For 10 films that contain gallium, minimum direct gap and ionisation energy were calculated with PBEsol using Quantum ESPRESSO 7.5. The results are given below.

| crystal | crystal structure | film | minimum direct gap (eV) | ionisation energy (eV) |
|---|---|---|---|---|
| GaAlN2(010) | Pmc2_1 | 10.9 Å | 2.39 | 5.88 |
| Al2GaP3(010) | Imm2 | 11.6 Å | 1.68 | 5.56 |
| Ga3AsP2(100) | Imm2 | 3.9 Å | 1.86 | 5.46 |
| LaGaO3(100) | Pnma | 5.5 Å | 2.90 | 5.40 |
| Al3Ga2Sb2As3(11-20) | R3m | 4.2 Å | 1.61 | 5.30 |
| Al2GaIn3N6(010) | Cm | 14.9 Å | 0.80 | 5.20 |
| GaInSb2(100) | Pmn2_1 | 6.7 Å | 0.94 | 4.91 |
| Ga3SbAsP(11-20) | P3m1 | 8.1 Å | 1.21 | 4.88 |
| AlGaCu2O4(11-20) | P-3m1 | 4.4 Å | 0.89 | 4.68 |
| VGaC2(11-20) | P6_3mc | 8.2 Å | 0.48 | 4.54 |

On the whole, minimum direct gap follows ionisation energy. Entries with a higher ionisation energy mostly show a larger minimum direct gap. Al2GaP3(010) and LaGaO3(100) deviate from this tendency. Al2GaP3(010) has the higher ionisation energy of the two (5.56 eV against 5.40 eV), yet its minimum direct gap is smaller than that of LaGaO3(100) (1.68 eV against 2.90 eV). The comparison of Al2GaIn3N6(010) with Ga3SbAsP(11-20) gives a further deviation. Although the ionisation energy of Al2GaIn3N6(010) is higher (5.20 eV against 4.88 eV), the minimum direct gap of Al2GaIn3N6(010) is smaller (0.80 eV against 1.21 eV). Ionisation energy ranges from 4.54 eV for VGaC2(11-20) to 5.88 eV for GaAlN2(010).